## Crystals of two elements: longitudinal speed of sound, mean nearest-neighbour distance and density of states near the Fermi level

For 17 crystals of two elements I calculated the longitudinal speed of sound, mean nearest-neighbour distance and density of states near the Fermi level with optB86b-vdW, using VASP, and collected the results in the table below. The mean atomic mass column needs no calculation at all, since the formula fixes it.

```
crystal,mean atomic mass (u),longitudinal speed of sound (km/s),mean nearest-neighbour distance (Å),DOS within 0.2 eV of the Fermi level (states/eV per atom)
TaC (rock salt),96.5,6.63,2.2334,0.3
LiGa (Fd-3m),38.3,4.36,2.6898,0.2
CaPd (CsCl type),73.2,4.00,3.0227,0.4
MnCo (CsCl type),56.9,6.51,2.4473,0.9
YAs (rock salt),81.9,5.22,2.8953,0.1
ScIr3 (Cu3Au type),155.4,4.99,2.7756,1.0
YBi (rock salt),148.9,3.56,3.1401,0.2
Rh2As (antifluorite),93.6,5.50,2.4720,0.4
InN (rock salt),64.4,6.01,2.3396,0.0
YP (rock salt),59.9,6.24,2.8201,0.1
ScN (rock salt),29.5,9.96,2.2462,0.0
Ga2Au (antifluorite),112.1,3.18,2.6609,0.3
AlIr7 (Fm-3m),171.6,5.46,2.7228,0.8
ScIn3 (Cu3Au type),97.4,3.62,3.1764,0.5
PtSn2 (fluorite),144.2,3.54,2.8181,0.4
YSb (rock salt),105.3,4.35,3.0803,0.1
LiZn (Fd-3m),36.2,4.38,2.6536,0.3
```

- Looking down the columns, crystals with a larger mean nearest-neighbour distance usually show a lower longitudinal speed of sound.
- Compare YAs with Ga2Au. Although YAs has the larger mean nearest-neighbour distance, 2.8953 Å against 2.6609 Å, its longitudinal speed of sound of 5.22 km/s is higher than that of Ga2Au, 3.18 km/s.
- If you sort by longitudinal speed of sound, ScN comes out on top with 9.96 km/s and Ga2Au at the bottom with 3.18 km/s.